### Table of band gaps for crystals that contain gallium

For 10 crystals that contain gallium, the band gaps were computed with LDA using GPAW, and the results are given in the table. The geometries come from an earlier relaxation with r2SCAN+D3(BJ). The mean atomic mass is not a calculated result but follows directly from the chemical formula.

```json
[
  {"crystal": "Ga2TeS2 (I4_1md)", "mean atomic mass (u)": 66.2, "band gap (eV)": 1.961},
  {"crystal": "GaSe (P-6m2)", "mean atomic mass (u)": 74.3, "band gap (eV)": 0.757},
  {"crystal": "Ga5InSe6 (Cm)", "mean atomic mass (u)": 78.1, "band gap (eV)": 0.582},
  {"crystal": "Ga4TeSe3 (P-3m1)", "mean atomic mass (u)": 80.4, "band gap (eV)": 0.484},
  {"crystal": "Ga4In2Se9 (C2/m)", "mean atomic mass (u)": 81.3, "band gap (eV)": 0.000},
  {"crystal": "Ga4In4Se7S (P3m1)", "mean atomic mass (u)": 82.7, "band gap (eV)": 0.372},
  {"crystal": "GaInSe2 (P3m1)", "mean atomic mass (u)": 85.6, "band gap (eV)": 0.262},
  {"crystal": "GaSb3Te2SeS3 (Cm)", "mean atomic mass (u)": 86.5, "band gap (eV)": 0.333},
  {"crystal": "GaIn5Se6 (Cm)", "mean atomic mass (u)": 93.1, "band gap (eV)": 0.242},
  {"crystal": "GaSb3Te2Se3S (Cm)", "mean atomic mass (u)": 95.9, "band gap (eV)": 0.280}
]
```

Crystals with a higher mean atomic mass generally have a smaller band gap. The tendency does not hold for GaSb3Te2SeS3 and Ga4In2Se9: GaSb3Te2SeS3 has the higher mean atomic mass of the two, 86.5 u against 81.3 u, but its band gap, 0.333 eV, is larger than that of Ga4In2Se9, 0.000 eV.